This page collects the calculated c-axis product of resistivity and mean free path, longitudinal speed of sound, bulk modulus and elastic constant C33 of 11 crystals of space group P-3m1 that contain carbon, obtained with PBEsol in VASP.

| crystal | c-axis product of resistivity and mean free path (×10⁻¹⁶ Ω m²) | longitudinal speed of sound (km/s) | bulk modulus (GPa) | C33 (GPa) |
|---|---|---|---|---|
| VMoC2 | 7.235 | 9.1 | 331 | 665 |
| Ta2NbC3 | 7.724 | 7.2 | 337 | 571 |
| TaNbC2 | 8.089 | 7.0 | 302 | 655 |
| Zr3CN2 | 8.639 | 8.2 | 259 | 448 |
| HfTa2C3 | 10.969 | 6.6 | 311 | 561 |
| Hf2TaC3 | 13.723 | 6.5 | 285 | 540 |
| Ti3C2N | 16.767 | 10.4 | 277 | 547 |
| HfNbC2 | 17.221 | 6.8 | 258 | 664 |
| Hf2PC | 17.520 | 5.2 | 189 | 318 |
| Zr3C2N | 22.747 | 8.4 | 246 | 468 |
| Zr3C2 | 35.328 | 6.0 | 150 | 238 |

Where the c-axis product of resistivity and mean free path is larger, the bulk modulus is usually lower. Hf2TaC3 and Zr3CN2 are an exception. With 13.723 ×10⁻¹⁶ Ω m² against 8.639 ×10⁻¹⁶ Ω m², Hf2TaC3 has the larger c-axis product of resistivity and mean free path, yet its bulk modulus of 285 GPa is higher than the 259 GPa of Zr3CN2. The largest c-axis product of resistivity and mean free path belongs to Zr3C2 at 35.328 ×10⁻¹⁶ Ω m², the smallest c-axis product of resistivity and mean free path to VMoC2 at 7.235 ×10⁻¹⁶ Ω m².